Data for crystals of space group P-3m1: calculated volume per atom, density and minimum direct gap

Listed here are 8 crystals of space group P-3m1 with their volume per atom, density and minimum direct gap. These are calculated values, obtained with PBE in CP2K, not measurements.

```
crystal       volume per atom (Å³)  density (g/cm³)  minimum direct gap (eV)
Nb2Pb4O9                      16.5             7.78                    2.610
ScGaAu2S4                     22.0             6.00                    0.787
Al2InN3                       10.0             5.84                    2.577
Y3C2I                         21.0             5.50                    0.325
BaSr2MgSi2O8                  13.7             4.50                    4.826
KAgBr2                        30.8             4.14                    2.205
Cs4NbBiCl12                   37.4             3.11                    0.742
SiGeO4                        19.3             2.37                    3.473
```

Broadly, the minimum direct gap moves against the volume per atom: a larger volume per atom mostly goes with a smaller minimum direct gap. Compare KAgBr2 with Y3C2I: the volume per atom of KAgBr2 is larger (30.8 Å³ against 21.0 Å³), while its minimum direct gap is larger (2.205 eV against 0.325 eV). This runs against the tendency. Of the crystals listed, 3 contain oxygen. Their mean volume per atom is 16.5 Å³, while that of the others is 24.2 Å³. The largest volume per atom in the table belongs to Cs4NbBiCl12 (37.4 Å³). The smallest volume per atom belongs to Al2InN3 (10.0 Å³).